Table: distance to the site's neighbours, density of states near the Fermi level and change in volume per atom for point defects in crystals that contain tin

This page gives calculated distance to the site's neighbours, density of states near the Fermi level and change in volume per atom for 6 point defects in crystals that contain tin. The calculations were done in VASP 6.6.1 at the PBEsol level.

```
crystal,crystal structure,defect,mean distance to neighbours (Å),DOS within 0.4 eV of the Fermi level (states/eV per atom),change in volume (%)
Si5Ge2Sn3,Cm,10% Sb,2.669,0.19,3.7
Cu3Sn,Pmmn,25% Bi,2.816,0.25,3.0
Au2PdSn3,P-3m1,25% Zn,2.760,0.38,0.9
Pt2Sn3,P6_3/mmc,5.56% Bi,2.939,0.33,0.8
Si5Sn3,P3m1,5% Al,2.513,0.16,0.8
ZrNi4Sn,F-43m,"Ga-doped, cell of 24 atoms",2.822,0.87,-1.4
```

There is a rough trend that the distance to the site's neighbours is larger where the density of states near the Fermi level is higher. Au2PdSn3 with 25% Zn and Cu3Sn with 25% Bi go the other way. Although the density of states near the Fermi level of Au2PdSn3 with 25% Zn (0.38 states/eV per atom) is higher than that of Cu3Sn with 25% Bi (0.25 states/eV per atom), the distance to the site's neighbours of Au2PdSn3 with 25% Zn (2.760 Å) is smaller than that of Cu3Sn with 25% Bi (2.816 Å). Of all crystals in the table, Pt2Sn3 with 5.56% Bi has the largest distance to the site's neighbours (2.939 Å) and Si5Sn3 with 5% Al the smallest distance to the site's neighbours (2.513 Å).